The table lists the change in volume per atom and substitution energy of 12 point defects in crystals that contain nitrogen, calculated with PET-OMat-S in UPET.

| crystal | crystal structure | defect | change in volume (%) | substitution energy (eV) |
|---|---|---|---|---|
| ZrHfVN3 | P3m1 | Ti-doped, cell of 24 atoms | -1.9 | 0.15 |
| Al2GaInN4 | P-42m | Mg-doped, cell of 32 atoms | -1.0 | -0.78 |
| Ga5In3N8 | P3m1 | Mn-doped, cell of 48 atoms | 0.1 | 1.52 |
| Al2PN | P3m1 | Ga-doped, −0.5% biaxial strain in the (0001) plane, cell of 36 atoms | 0.2 | 1.22 |
| TaNbN2 | P-6 | C-doped, cell of 36 atoms | 0.2 | 1.67 |
| NbN | NiAs type | Pt-doped, cell of 36 atoms | 0.7 | 4.81 |
| Sc4InN5 | C2/m | C-doped, cell of 30 atoms | 0.8 | 3.32 |
| HfTiN2 | Pmmn | Ge-doped, cell of 32 atoms | 1.7 | 5.35 |
| Zr2Hf2CN3 | R-3m | Sn-doped, cell of 32 atoms | 1.8 | 6.06 |
| WMoN2 | Pmc2_1 | Sb-doped, cell of 32 atoms | 2.4 | 5.17 |
| Al2Ga3N5 | Cm | Cd-doped, cell of 30 atoms | 3.4 | 5.19 |
| Si2GeN4 | P2_1/m | Ce-doped, cell of 28 atoms | 6.9 | 2.71 |

As a rule, the substitution energy is higher for the crystals whose change in volume per atom is larger. The tendency does not hold for Ce-doped Si2GeN4 and Ge-doped HfTiN2. Although Ce-doped Si2GeN4 has the larger change in volume per atom, 6.9 % against 1.7 %, its substitution energy of 2.71 eV is lower than the 5.35 eV of Ge-doped HfTiN2. The 3 crystals that contain indium have a mean substitution energy of 1.35 eV. The others average 3.59 eV. Sn-doped Zr2Hf2CN3 has the highest substitution energy in the table, 6.06 eV, and Mg-doped Al2GaInN4 the lowest, -0.78 eV.

The defects are neutral. Their energies are for atoms exchanged with the pure elements.